I calculated the densities of states near the Fermi level of 10 crystals of space group C222 with LDA in SIESTA 5.4.2, and the table below lists the results. Before these runs, the structures were relaxed with r2SCAN. Mean atomic masses follow from the formulas alone.

```json
[
  {"crystal": "GaInSb2", "mean atomic mass (u)": 107.0, "DOS within 0.2 eV of the Fermi level (states/eV per atom)": 0.39},
  {"crystal": "GaAlSb2", "mean atomic mass (u)": 85.1, "DOS within 0.2 eV of the Fermi level (states/eV per atom)": 0.36},
  {"crystal": "Ti2VSi4Ge2", "mean atomic mass (u)": 44.9, "DOS within 0.2 eV of the Fermi level (states/eV per atom)": 0.36},
  {"crystal": "TiV2Si6", "mean atomic mass (u)": 35.4, "DOS within 0.2 eV of the Fermi level (states/eV per atom)": 0.34},
  {"crystal": "Ti2MoSi4Ge2", "mean atomic mass (u)": 49.9, "DOS within 0.2 eV of the Fermi level (states/eV per atom)": 0.31},
  {"crystal": "Ti2TaSi6", "mean atomic mass (u)": 49.5, "DOS within 0.2 eV of the Fermi level (states/eV per atom)": 0.30},
  {"crystal": "Ti2MoSi6", "mean atomic mass (u)": 40.0, "DOS within 0.2 eV of the Fermi level (states/eV per atom)": 0.29},
  {"crystal": "TiNb2Si6", "mean atomic mass (u)": 44.7, "DOS within 0.2 eV of the Fermi level (states/eV per atom)": 0.26},
  {"crystal": "TiTa2Si6", "mean atomic mass (u)": 64.3, "DOS within 0.2 eV of the Fermi level (states/eV per atom)": 0.24},
  {"crystal": "HfTa2Si6", "mean atomic mass (u)": 78.8, "DOS within 0.2 eV of the Fermi level (states/eV per atom)": 0.21}
]
```

The density of states near the Fermi level of GaInSb2, 0.39 states/eV per atom, is the highest density of states near the Fermi level here, while that of HfTa2Si6, 0.21 states/eV per atom, is the lowest density of states near the Fermi level. There is no clear trend linking the mean atomic mass to the density of states near the Fermi level across these rows. Similar mean atomic mass, different density of states near the Fermi level: Ti2VSi4Ge2 has 44.9 u and 0.36 states/eV per atom, TiNb2Si6 has 44.7 u and 0.26 states/eV per atom. The series TiV2Si6 0.34 states/eV per atom, TiNb2Si6 0.26 states/eV per atom, TiTa2Si6 0.24 states/eV per atom shows the density of states near the Fermi level going down with each step down the group. Averaged over the 3 crystals that contain tantalum, the density of states near the Fermi level is 0.25 states/eV per atom. For the rest it is 0.33 states/eV per atom.